The density, formation energy and bulk modulus of crystals of space group I-42m that contain phosphorus

For 11 crystals of space group I-42m that contain phosphorus we have calculated the density, formation energy and bulk modulus with PBEsol, using VASP 6.6.1, and the results are collected in the following table.

| crystal | density (g/cm³) | formation energy (eV/atom) | bulk modulus (GPa) |
|---|---|---|---|
| InB3P4 | 3.9 | -0.09 | 128 |
| In4SbAsP2 | 5.3 | -0.14 | 56 |
| In2CdSnP4 | 4.8 | -0.14 | 66 |
| In4SbP3 | 5.1 | -0.15 | 59 |
| In4SbAs2P | 5.5 | -0.16 | 54 |
| In4AsP3 | 5.0 | -0.20 | 64 |
| Ga4SbAs2P | 5.2 | -0.27 | 68 |
| AlIn3P4 | 4.3 | -0.29 | 71 |
| AlGa2InP4 | 3.9 | -0.39 | 80 |
| Al4As3P | 3.4 | -0.47 | 76 |
| Al4AsP3 | 2.7 | -0.54 | 83 |

The density spans a range from 2.7 g/cm³ for Al4AsP3 up to 5.5 g/cm³ for In4SbAs2P. As a broad tendency, the crystals with the higher density are those with the lower bulk modulus, but the tendency admits exceptions. Compare Ga4SbAs2P with In4AsP3. The density is 5.2 g/cm³ for Ga4SbAs2P and 5.0 g/cm³ for In4AsP3, so that of Ga4SbAs2P is higher. Even so, the bulk modulus of Ga4SbAs2P, 68 GPa, is higher than that of In4AsP3, 64 GPa.